### Calculated maximum shift of a host atom, outward shift of the neighbours and defect formation energy for point defects in crystals that contain indium

Using VASP 6.6.1 with PBEsol, we computed the maximum shift of a host atom, outward shift of the neighbours and defect formation energy of 9 point defects in crystals that contain indium. The results are listed in the table.

| crystal | crystal structure | defect | max. shift of a host atom (Å) | mean outward shift of neighbours (Å) | defect formation energy (eV) |
|---|---|---|---|---|---|
| GaInAsN | P3m1 | Ga vacancy, cell of 35 atoms | 0.5 | 0.07 | 2.511 |
| AlIn5N6 | P3m1 | Al-on-In antisite (site 2 of 5), cell of 36 atoms | 0.2 | -0.21 | -2.768 |
| Ga2InSbAs2 | P3m1 | Sb-on-In antisite, cell of 24 atoms | 0.2 | 0.12 | 1.755 |
| In | R-3m | In vacancy, cell of 26 atoms | 0.2 | -0.10 | 0.423 |
| GaInAsP | P3m1 | Ga-on-In antisite, cell of 36 atoms | 0.2 | -0.14 | -0.464 |
| GaInAs2 | R3m | In-on-Ga antisite, cell of 28 atoms | 0.1 | 0.14 | 0.136 |
| In7Au4Sb | Amm2 | Au-on-In antisite (site 3 of 5), cell of 24 atoms | 0.1 | -0.04 | 0.372 |
| YSc2InN4 | P2/m | Sc-on-Y antisite, cell of 32 atoms | 0.1 | -0.07 | -0.362 |
| GaInSe2 | P4/mmm | Ga-on-In antisite, cell of 32 atoms | 0.0 | -0.04 | 0.091 |

The highest defect formation energy in the table was found for the Ga vacancy in GaInAsN, at 2.511 eV, while the lowest defect formation energy was that of the Al-on-In antisite in AlIn5N6, at -2.768 eV. When the crystals were compared, those with a higher defect formation energy mostly also had a larger outward shift of the neighbours.

The trend was broken by the In vacancy in In and the Ga-on-In antisite in GaInSe2: although the defect formation energy of the In vacancy in In (0.423 eV) was higher than that of the Ga-on-In antisite in GaInSe2 (0.091 eV), its outward shift of the neighbours (-0.10 Å) was smaller than that of the Ga-on-In antisite in GaInSe2 (-0.04 Å). Splitting the table into the 4 crystals that contain arsenic and the rest gave a mean defect formation energy of 0.985 eV for the first group and -0.449 eV for the second. The defect energies were for neutral defects, with atoms exchanged with the pure elements.